We calculated the Poisson's ratio, formation energy and elastic constant C11 for 9 crystals of three elements with PBEsol in CP2K 2026.2. The results are given in the table.

| crystal | structure | Poisson's ratio | formation energy (eV/atom) | C11 (GPa) |
|---|---|---|---|---|
| InBiN2 | P4/mmm | 0.273 | 0.538 | 230.0 |
| In3SbAs2 | P3m1 | 0.299 | -0.129 | 82.2 |
| TiAlRu2 | Heusler | 0.306 | -0.731 | 355.2 |
| SnSb2O6 | P-31m | 0.307 | -1.190 | 205.8 |
| Al3Ni4Sn | Im-3m | 0.321 | -0.398 | 204.6 |
| LiRu2W | Heusler | 0.323 | -0.012 | 372.7 |
| NbFeBi | half-Heusler | 0.337 | 0.115 | 298.7 |
| VFeSb | half-Heusler | 0.344 | -0.129 | 302.8 |
| ZnCuP | half-Heusler | 0.369 | -0.084 | 136.8 |

At one end of the range stood ZnCuP, with a Poisson's ratio of 0.369, the highest Poisson's ratio in the table. At the other end stood InBiN2, with 0.273. Sorting the crystals by elastic constant C11 left their Poisson's ratio values in no recognisable order.